The following table contains the elastic constant C33, band gap, volume per atom and density of 11 crystals that contain copper. None of the values are measured. They were obtained from calculations with AM05 in SIESTA.

| crystal | structure | C33 (GPa) | band gap (eV) | volume per atom (Å³) | density (g/cm³) |
|---|---|---|---|---|---|
| Rb3K3Cu2O2 | P-4m2 | 41.5 | 0.2 | 31.584 | 2.801 |
| GaCuBTe4 | I-4 | 52.4 | 0.0 | 25.935 | 5.986 |
| Cu2PbS2 | I4/mmm | 116.9 | 0.2 | 17.506 | 7.558 |
| CdCuS2 | P3m1 | 120.7 | 0.0 | 20.800 | 4.792 |
| Cu3AgO2 | R-3m | 130.8 | 0.7 | 13.751 | 6.652 |
| SrCu2S2 | I4/mmm | 139.8 | 1.0 | 17.376 | 5.329 |
| InCu2Sb | P-6m2 | 159.2 | 0.0 | 18.622 | 8.107 |
| CaCu2S2 | I4/mmm | 159.3 | 1.0 | 16.264 | 4.723 |
| ZnAl4Cu | I422 | 201.5 | 0.0 | 15.112 | 4.338 |
| InCuO2 | R-3m | 320.6 | 0.3 | 13.927 | 6.270 |
| GaCuO2 | R-3m | 504.2 | 0.9 | 11.020 | 6.226 |

Crystals with a larger volume per atom tend to have a lower elastic constant C33, although the relation is not strict. The comparison of CaCu2S2 with Cu3AgO2 runs against this pattern. Although CaCu2S2 has a larger volume per atom (16.264 Å³ versus 13.751 Å³), its elastic constant C33 of 159.3 GPa is higher than that of Cu3AgO2 (130.8 GPa).

Averaged over the 4 crystals that contain oxygen, the elastic constant C33 is 249.3 GPa. For the remaining crystals the mean is 135.7 GPa. Although Cu3AgO2 and InCuO2 are almost equal in volume per atom, at 13.751 Å³ and 13.927 Å³, their elastic constant C33 differs markedly: 130.8 GPa against 320.6 GPa.

Band gaps from AM05 tend to be smaller than measured band gaps.